### Crystals of space group P4_2/mnm, with calculated volumes per atom

For 13 crystals of space group P4_2/mnm we calculated the volumes per atom with PET-OMAD-S, using UPET 0.3.1, and collected the results in the table below. Keep in mind that the mean atomic mass is fixed by the formula alone and is not a calculated result.

| crystal | mean atomic mass (u) | volume per atom (Å³) |
|---|---|---|
| Ta | 180.9 | 18.00 |
| Ti2InNi2 | 65.6 | 14.46 |
| CaNb2O6 | 35.8 | 12.49 |
| In3Ru | 111.4 | 22.01 |
| Ga3Fe | 66.3 | 15.40 |
| ZnSb2O6 | 45.0 | 11.47 |
| MoO2 | 42.6 | 10.80 |
| TiSe2 | 68.6 | 21.79 |
| TiS2 | 37.3 | 18.90 |
| MgO | 20.2 | 12.46 |
| AlN | 20.5 | 10.90 |
| MgTe | 76.0 | 34.85 |
| TiO2 | 26.6 | 10.32 |

The volume per atom ranges from 10.32 Å³ for TiO2 to 34.85 Å³ for MgTe. Across the table, a larger volume per atom tends to go with a higher mean atomic mass. Compare TiS2 with Ti2InNi2. Although TiS2 has the larger volume per atom (18.90 Å³, against 14.46 Å³), its mean atomic mass of 37.3 u is lower than the 65.6 u of Ti2InNi2. The same happens for MgO and MoO2. Although MgO has a larger volume per atom (12.46 Å³, against 10.80 Å³ for MoO2), its mean atomic mass is lower, at 20.2 u compared with 42.6 u. Averaging the volume per atom over the 5 crystals that contain oxygen gives 11.51 Å³. The same average over the other crystals gives 19.54 Å³.